We look at 12 films with (100) faces that contain oxygen in this table. The columns hold the electron affinity, ionisation energy and minimum direct gap. Every value was calculated with GPAW using PBE0@PBE. All structures had already been relaxed with PBE. The calculations here used those structures.

```
crystal       crystal structure    film  electron affinity (eV)  ionisation energy (eV)  minimum direct gap (eV)
CaPbO2(100)                Pmma   4.9 Å                     1.0                    4.83                     3.78
YClO(100)                P4/nmm   7.8 Å                     1.1                    7.66                     6.87
HfO2(100)              P4_2/nmc   5.4 Å                     1.4                    6.45                     5.02
KLaPdO3(100)               C2/m  13.0 Å                     1.8                    4.60                     3.13
ZrO2(100)                Pca2_1   5.3 Å                     2.5                    8.89                     6.38
MgZnO2(100)              Pmn2_1   8.3 Å                     3.0                    7.62                     4.63
AlGaO3(100)                C2/m  11.8 Å                     3.1                    8.57                     5.49
SiO2(100)              P4_2/mnm   8.5 Å                     3.2                   10.43                     7.27
NaAuO2(100)                C2/m   8.9 Å                     3.8                    7.19                     3.83
Ga2O3(100)                 C2/m  12.1 Å                     4.4                    8.79                     4.41
SiGeO4(100)                Cmmm  12.3 Å                     4.8                    9.86                     5.07
GeSnO4(100)             P-42_1m   7.0 Å                     5.8                    9.74                     3.91
```

- The ionisation energy and the electron affinity tend to rise together in this table. A crystal with a higher ionisation energy will most often have a larger electron affinity. A few may break the pattern.
- The trend does not hold for every pair. Compare ZrO2(100) with NaAuO2(100). The ionisation energy of ZrO2(100) is 8.89 eV, that of NaAuO2(100) is 7.19 eV. But the electron affinity of ZrO2(100) is smaller, at 2.5 eV against 3.8 eV.
- YClO(100) and KLaPdO3(100) likewise go against the tendency. With 7.66 eV, YClO(100) has a higher ionisation energy than KLaPdO3(100), which has 4.60 eV. But the electron affinity of YClO(100) is smaller: 1.1 eV, compared with 1.8 eV for KLaPdO3(100).
- Start with the extremes. SiO2(100) has the highest ionisation energy in the table, at 10.43 eV. KLaPdO3(100) has the lowest, at 4.60 eV.